## Crystals that contain molybdenum, computed minimum optical phonon frequency, volume per atom and density

For 7 crystals that contain molybdenum, minimum optical phonon frequency, volume per atom and density were computed. The method was WC, and the program was SIESTA 5.4.2. The table shows the results.

| crystal | structure | min. optical phonon at Γ (cm⁻¹) | volume per atom (Å³) | density (g/cm³) |
|---|---|---|---|---|
| BaMoO3 | cubic perovskite | 148 | 13.05 | 7.2 |
| NiMo | WC type | 164 | 13.11 | 9.8 |
| MoSO | P4/nmm | 105 | 13.60 | 5.9 |
| WMo | Cmmm | 143 | 15.69 | 14.8 |
| NbMo4 | Fmmm | 89 | 15.88 | 10.0 |
| NbMo3 | Cmmm | 108 | 15.98 | 9.9 |
| BaMoSe4 | I4_1/a | -31 | 30.52 | 5.0 |

The minimum optical phonon frequency is highest for NiMo (164 cm⁻¹) and lowest for BaMoSe4 (-31 cm⁻¹). Crystals with a larger volume per atom mostly have a lower minimum optical phonon frequency. NiMo and BaMoO3 break the trend. The volume per atom is larger for NiMo (13.11 Å³) than for BaMoO3 (13.05 Å³). The minimum optical phonon frequency is higher for NiMo (164 cm⁻¹) than for BaMoO3 (148 cm⁻¹). Negative entries in the phonon table are imaginary frequencies. They mean the structure cannot remain stable in the form used here.